Gallium-doped crystals that contain carbon compared by substitution energy, change in volume per atom and distance to the site's neighbours

We report substitution energy, change in volume per atom and distance to the site's neighbours of 6 gallium-doped crystals that contain carbon, all computed with PBE using Quantum ESPRESSO 7.5.

```
crystal   crystal structure                      defect  substitution energy (eV)  change in volume (%)  mean distance to neighbours (Å)
Sn5C3                 P-43m  Ga-doped, cell of 32 atoms                    −0.609                −1.533                            2.498
Si6GeC                   R3  Ga-doped, cell of 32 atoms                    −0.006                −0.236                            2.305
Ti4Al2CN              P-3m1  Ga-doped, cell of 32 atoms                    −0.151                −0.160                            2.942
Si2PbC3                Imm2  Ga-doped, cell of 30 atoms                     1.968                 1.398                            2.045
MgCdC2O6                R-3  Ga-doped, cell of 40 atoms                     4.684                 1.590                            2.034
SiC                  P6_3mc  Ga-doped, cell of 32 atoms                     2.490                 1.258                            2.007
```

Where the substitution energy is higher, the change in volume per atom is usually larger too. Compared with Ga-doped Ti4Al2CN, Ga-doped Si6GeC has a higher substitution energy, −0.006 eV against −0.151 eV, but a smaller change in volume per atom, −0.236 % against −0.160 %. The change in volume per atom is largest for Ga-doped MgCdC2O6, at 1.590 %, and smallest for Ga-doped Sn5C3, at −1.533 %. Defect energies are for neutral defects, with atoms exchanged with the pure elements.